# Computed band gap, formation energy and effective electron mass across crystals of space group P4mm that contain oxygen

For 15 crystals of space group P4mm that contain oxygen, the table gives the band gap, formation energy and effective electron mass. These are calculated values, obtained with PBEsol in VASP 6.6.1.

```
crystal     band gap (eV)  formation energy (eV/atom)  electron mass (mₑ)
NaHf2BiO6            2.79                      -2.730               0.957
ZrTi2Pb3O9           1.61                      -2.456               0.812
HfTi2Pb3O9           1.59                      -2.485               0.783
BaZrCl2O2            1.80                      -2.701               0.719
Ba2HfTiO6            2.42                      -3.353               0.628
TiPbTeO2             0.31                      -1.678               0.566
KLaTaBiO6            1.51                      -2.528               0.445
Ca2HfSnO6            3.28                      -2.816               0.423
CaTiPb2O6            0.58                      -2.066               0.387
Ta3NbO10             1.25                      -2.721               0.386
HfSnPb2O6            2.36                      -2.075               0.350
Hf2SnPb3O9           2.33                      -2.269               0.328
SrCaZrSnO6           2.70                      -2.790               0.321
BaSrZrSnO6           2.50                      -2.871               0.318
Th2PIO2              0.34                      -2.609               0.296
```

Of all entries, NaHf2BiO6 has the largest effective electron mass (0.957 mₑ) and Th2PIO2 has the smallest effective electron mass (0.296 mₑ). If you sort the entries by formation energy, the effective electron mass does not follow any clear pattern. Although the formation energy of NaHf2BiO6 (-2.730 eV/atom) nearly matches that of Ta3NbO10 (-2.721 eV/atom), the effective electron mass of NaHf2BiO6 is 0.957 mₑ, well away from the 0.386 mₑ of Ta3NbO10. For the 5 entries that contain tin, the effective electron mass averages 0.348 mₑ. For all other entries the average is 0.598 mₑ.